Here I collect 11 crystals that contain palladium together with their maximum zone-centre phonon frequency without LO shift, mean nearest-neighbour distance and formation energy. All values come from my own PET-OMat-S calculations in UPET 0.3.1.

```
crystal	max. phonon at Γ, no LO shift (cm⁻¹)	mean nearest-neighbour distance (Å)	formation energy (eV/atom)
Pd4SiGe (P-6m2)	287.7	2.5711	-0.4625
PdPt2Si (P2_1/m)	383.2	2.4843	-0.4233
Pd4Si3Ge (Cmc2_1)	357.5	2.4687	-0.5036
Zn2AuPdGe2 (R3m)	181.5	2.5916	-0.1864
NiCuPd2Sn2 (Immm)	202.7	2.6794	-0.2688
BaPd2P2 (P4/mmm)	291.9	2.6643	-0.7973
CoNiPd2 (P2/m)	258.8	2.6293	0.0798
PdIrSi2 (Pmm2)	385.6	2.4604	-0.5040
Pd7IrSi6Ge2 (Pm)	373.5	2.4561	-0.5225
NiPdPtRu3 (Pmm2)	211.1	2.5702	0.1716
Fe5Co4Pd (P4/m)	261.7	2.4657	-0.0150
```

On the whole, crystals with a higher maximum zone-centre phonon frequency without LO shift have a lower formation energy, though the rule is not strict. I would point to PdPt2Si and BaPd2P2 as a case that goes against this. Although PdPt2Si has the higher maximum zone-centre phonon frequency without LO shift (383.2 cm⁻¹, compared with 291.9 cm⁻¹), its formation energy (-0.4233 eV/atom) is higher than that of BaPd2P2 (-0.7973 eV/atom). The 5 crystals that contain silicon have a mean maximum zone-centre phonon frequency without LO shift of 357.5 cm⁻¹, the others one of 234.6 cm⁻¹.